## Calculated change in volume per atom and distance to the site's neighbours for point defects in crystals that contain oxygen

All 10 point defects in crystals that contain oxygen in the table were calculated in the unnamed plane-wave code with PBE, and the change in volume per atom and distance to the site's neighbours given are the resulting values.

| crystal | crystal structure | defect | change in volume (%) | mean distance to neighbours (Å) |
|---|---|---|---|---|
| GaInCu2O4 | P-3m1 | 25% Cl | 15.741 | 2.1168 |
| AlGaO3 | R3c | Pb-doped, cell of 40 atoms | 5.263 | 2.2651 |
| LiAuO | I4/mmm | 8.33% Pb | 5.252 | 2.6377 |
| Sc2O3 | R-3c | 6.25% Pb | 2.148 | 2.3520 |
| Zr2TeSO2 | P2_1 | N-doped, cell of 24 atoms | 2.110 | 1.9910 |
| Ti3O | P-31c | Cl-doped, cell of 48 atoms | 1.925 | 2.3053 |
| TiO2 | C2/m | 12.5% N | 1.720 | 1.8881 |
| Sr3LiSbO6 | R-3c | Mn-doped, cell of 44 atoms | 1.550 | 2.3000 |
| ScInO3 | R3c | Ce-doped, cell of 40 atoms | 1.433 | 2.3547 |
| Ba2ZrTiO6 | Amm2 | Ta-doped, cell of 40 atoms | −0.416 | 2.0031 |

The distance to the site's neighbours is largest for LiAuO with 8.33% Pb and smallest for TiO2 with 12.5% N, at 2.6377 Å and 1.8881 Å respectively. There is no clear trend linking the distance to the site's neighbours to the change in volume per atom in this set. Of the crystals in the table, 3 contain titanium. Their mean distance to the site's neighbours is 2.0655 Å, while that of the others is 2.2882 Å.